# Point defects in crystals that contain carbon: calculated distance to the site's neighbours and change in volume per atom

This table records the calculated distance to the site's neighbours and change in volume per atom for 8 point defects in crystals that contain carbon. All calculations were done with SevenNet-l3i5 in SevenNet 0.13.0.

```
crystal	crystal structure	defect	mean distance to neighbours (Å)	change in volume (%)
Zr3CN2	P-3m1	16.7% Ta	2.20	-2.2
Hf4Nb2CN5	P3m1	25% Sn	2.83	7.9
SiC	P6_3mc	16.7% N	1.90	-0.9
Ta3Nb2C5	C2/m	16.7% Hf	2.28	1.1
ZrTa4C5	R-3m	Na-doped, cell of 40 atoms	2.39	0.2
NbW2CN2	P3m1	Ti-doped, cell of 24 atoms	2.26	-0.8
Si7C	R3	P-doped, cell of 32 atoms	1.83	-0.4
Si5GeC6	P3m1	N-doped, cell of 48 atoms	1.96	-0.2
```

Across the table, the distance to the site's neighbours was generally larger for crystals whose change in volume per atom was larger. The tendency did not hold for P-doped Si7C and Zr3CN2 with 16.7% Ta. Although the change in volume per atom of P-doped Si7C was larger (-0.4 %, compared with -2.2 %), its distance to the site's neighbours came out smaller (1.83 Å, compared with 2.20 Å). The 3 crystals that contain niobium had a mean change in volume per atom of 2.7 %, against -0.7 % for the remaining crystals. Of the crystals in the table, Hf4Nb2CN5 with 25% Sn had the largest change in volume per atom, at 7.9 %, and Zr3CN2 with 16.7% Ta the smallest change in volume per atom, at -2.2 %.